**Table of calculated minimum direct gap and formation energy: crystals that contain zinc**

For 14 crystals that contain zinc, the minimum direct gap and formation energy were calculated with PBE using GPAW, and the results are given in the table. The column of mean atomic masses is given by the formula of each crystal rather than by the calculations.

```
crystal      structure  minimum direct gap (eV)  formation energy (eV/atom)  mean atomic mass (u)
ZnCr2O4       I4_1/amd                    1.349                     -1.8629                 33.34
MgZn2GeO4           Cm                    1.932                     -1.5618                 36.46
Zn2GeO4          I-42m                    2.100                     -1.5013                 38.20
Mg2Zn2SeS3          Pm                    1.960                     -1.0580                 44.32
Zn6BeCdS8        P-42m                    2.080                     -0.8171                 48.14
MgZnIn4O8        F-43m                    1.529                     -1.6792                 48.35
MgHf2ZnO6       Pmc2_1                    3.547                     -2.8045                 54.27
MgZnSe2           R-3m                    0.640                     -0.8016                 61.91
Zn2Cd2HgS5          Cm                    0.899                     -0.6159                 71.65
Cs2Zn3TeN2      P6/mmm                    0.435                     -0.1333                 77.20
Zn3Cd5Se8           Cm                    0.595                     -0.6474                 86.87
Zn2Pb2TeS3        P3m1                    1.310                     -0.4656                 96.12
MgZn2CdTe4          Cm                    1.106                     -0.5584                 97.23
Zn2Pb4Te5Se         Pm                    0.928                     -0.3521                139.71
```

Values of the minimum direct gap range from 0.435 eV for Cs2Zn3TeN2 to 3.547 eV for MgHf2ZnO6. Across the table, a higher formation energy mostly coincides with a smaller minimum direct gap.

Counter to the trend, Zn6BeCdS8 shows a minimum direct gap of 2.080 eV, which is larger than the 1.349 eV found for ZnCr2O4, even though Zn6BeCdS8 has the higher formation energy (-0.8171 eV/atom against -1.8629 eV/atom). The 5 crystals that contain oxygen have a mean minimum direct gap of 2.091 eV, compared with 1.106 eV for the remaining crystals. A similar formation energy does not imply a similar minimum direct gap, as shown by Zn6BeCdS8 (-0.8171 eV/atom, 2.080 eV) and MgZnSe2 (-0.8016 eV/atom, 0.640 eV).